### The maximum atomic spin moment, distance to the site's neighbours, change in volume per atom and gap between filled and empty levels of point defects in crystals that contain silicon

Using the unnamed code, the maximum atomic spin moment, distance to the site's neighbours, change in volume per atom and gap between filled and empty levels of 9 point defects in crystals that contain silicon were calculated with PBEsol. The results are set out in the table below.

```
crystal    crystal structure                      defect  max. spin moment of an atom (μB)  mean distance to neighbours (Å)  change in volume (%)  gap between filled and empty levels (eV)
Hf2SiGeO8              I-4m2                     3.12% N                               0.5                           1.7227                   0.5                                      0.71
Ni2SiO4               spinel   N-doped, cell of 28 atoms                               1.6                           1.7694                  −0.3                                      0.00
In2Si2O7                C2/m  Fe-doped, cell of 44 atoms                               2.8                           1.7961                   1.1                                      0.75
LuScSi2O7                 C2  Ga-doped, cell of 44 atoms                               0.2                           1.8221                   1.4                                      0.00
Si3N4                 P6_3/m  Mn-doped, cell of 42 atoms                               2.3                           1.8279                   1.0                                      0.00
ZrSiO4                I4_1/a  In-doped, cell of 60 atoms                               0.1                           2.0113                   2.4                                      0.00
SiN2                    Pa-3  Cl-doped, cell of 48 atoms                               0.3                           2.0914                   2.4                                      0.09
SiO2                  P3_221  Bi-doped, cell of 27 atoms                               0.2                           2.0984                   6.8                                      0.42
MgCu2SiS4             Pmn2_1  Cl-doped, cell of 32 atoms                               0.2                           2.4921                   1.6                                      0.40
```

The maximum atomic spin moment ranges from 0.1 μB for In-doped ZrSiO4 to 2.8 μB for Fe-doped In2Si2O7. By and large, the maximum atomic spin moment falls as the change in volume per atom rises in this table, so that a larger change in volume per atom usually means a smaller maximum atomic spin moment. The tendency has exceptions. One is Fe-doped In2Si2O7, which has a larger change in volume per atom than Hf2SiGeO8 with 3.12% N (1.1 % against 0.5 %) but a maximum atomic spin moment of 2.8 μB, larger than the 0.5 μB of Hf2SiGeO8 with 3.12% N.